## Table of electron affinity, minimum direct gap and ionisation energy: films that contain silicon

For this table we calculated the electron affinity, minimum direct gap and ionisation energy of 11 films that contain silicon, using HSE03 as implemented in VASP 6.6.1. The geometries going into these calculations come from a prior relaxation with PBE.

```
crystal        crystal structure              film  electron affinity (eV)  minimum direct gap (eV)  ionisation energy (eV)
SiC2(11-20)                 P3m1             5.9 Å                     4.6                     0.95                    5.36
SiGe5(010)                  Imm2  18.2 Å, H-capped                     3.7                     1.31                    4.64
TiSiC2(11-20)               P3m1             9.7 Å                     3.0                     1.51                    4.47
HfSiC2(11-20)               P3m1             6.7 Å                     2.6                     1.51                    4.09
SiC(11-20)                 P-6m2            10.8 Å                     4.3                     1.70                    5.38
SiGe(11-20)                 P3m1   7.9 Å, H-capped                     3.2                     1.71                    4.95
SiGe2(100)                 I-4m2   8.0 Å, H-capped                     3.1                     1.72                    4.85
SiGeN2O(010)                  Cm             7.5 Å                     4.7                     2.61                    7.23
Si3Sn(11-20)                P3m1   4.1 Å, H-capped                     2.6                     3.60                    5.84
SiGeO4(001)                 P2/c             7.0 Å                     4.1                     4.26                    8.35
SiO2(0001)                P3_121             7.4 Å                     4.7                     4.88                    9.50
```

As a rule of thumb for this set, the larger the minimum direct gap, the higher the ionisation energy, with some exceptions. The trend does not hold for TiSiC2(11-20) and SiC2(11-20). TiSiC2(11-20) has a larger minimum direct gap than SiC2(11-20) (1.51 eV and 0.95 eV). Its ionisation energy of 4.47 eV is still lower than the 5.36 eV of SiC2(11-20). Averaged over the 3 crystals that contain oxygen, the minimum direct gap is 3.92 eV. For the remaining crystals it is 1.75 eV.